Computed density and volume per atom across crystals of space group P4/mmm

This table brings together the density and volume per atom of 9 crystals of space group P4/mmm. The numbers come from calculations with PBE in VASP. The mean atomic mass in the table is not a calculated result but follows directly from each formula.

| crystal | density (g/cm³) | mean atomic mass (u) | volume per atom (Å³) |
|---|---|---|---|
| Al2H | 2.14 | 18.32 | 14.2 |
| Ta3As5 | 11.24 | 114.68 | 16.9 |
| Ta5W | 16.48 | 181.43 | 18.3 |
| NbGa2N2 | 4.49 | 52.07 | 19.3 |
| Ge4P | 5.08 | 64.30 | 21.0 |
| DyMgF | 4.97 | 68.60 | 22.9 |
| Ti2Si3 | 2.15 | 36.00 | 27.9 |
| CsAs2 | 4.92 | 94.25 | 31.8 |
| K3RuW | 3.32 | 80.44 | 40.3 |

The volume per atom spans from 14.2 Å³ for Al2H up to 40.3 Å³ for K3RuW. We see no clear connection between the density and the volume per atom across these crystals.

The density follows from two numbers: the mean atomic mass and the volume per atom. Their ratio, in u per Å³, times 1.6605 is the density in g/cm³. The density hardly separates Al2H from Ti2Si3 (2.14 g/cm³ against 2.15 g/cm³), while the volume per atom does, at 14.2 Å³ and 27.9 Å³.